Values of elastic constant C12 and minimum optical phonon frequency for a set of crystals that contain titanium

Each row of the table is one of 14 crystals that contain titanium. The elastic constant C12 and minimum optical phonon frequency are given for each. The calculations used SevenNet-l3i5 and were run in SevenNet.

| crystal | structure | C12 (GPa) | min. optical phonon at Γ (cm⁻¹) |
|---|---|---|---|
| TiMoN2 | R-3m | 305.8 | -110.72 |
| TiIr7 | Fm-3m | 294.8 | 71.52 |
| Ti2Nb3VN6 | P3m1 | 198.7 | 72.03 |
| LaTiAl2O6 | P4/mmm | 192.9 | -334.62 |
| TiWGe | I4mm | 179.0 | 128.22 |
| Hf4TiN5 | R-3m | 176.4 | 69.20 |
| TiZn2SiO6 | P4/mmm | 175.0 | -325.22 |
| ZrTiO2 | P-6 | 169.5 | 119.37 |
| TiNbAl2Ru4 | R-3m | 165.9 | 82.75 |
| ZrTiCo2O6 | R3 | 147.6 | 126.21 |
| HfTiSiC | R3m | 106.9 | 157.86 |
| SrTi2PbO6 | Fm-3m | 104.6 | -158.37 |
| TiCu | R-3m | 102.7 | 108.72 |
| CaZrTi2O6 | Fm-3m | 95.6 | -315.89 |

In this set, HfTiSiC has the highest minimum optical phonon frequency: 157.86 cm⁻¹. LaTiAl2O6 lies at the other end, with -334.62 cm⁻¹. In this table, knowing the elastic constant C12 of a crystal tells you little about its minimum optical phonon frequency. The two are not clearly linked.

Compare two groups. Group one: the 6 crystals that contain oxygen, with a mean minimum optical phonon frequency of -148.09 cm⁻¹. Group two: the rest, with 72.45 cm⁻¹. The elastic constant C12 of Hf4TiN5 is 176.4 GPa. That of TiZn2SiO6 is 175.0 GPa, almost the same. The minimum optical phonon frequency values are 69.20 cm⁻¹ and -325.22 cm⁻¹. These differ clearly.

In this table, a negative phonon frequency stands for an imaginary one. An imaginary frequency means the structure is not stable in this form.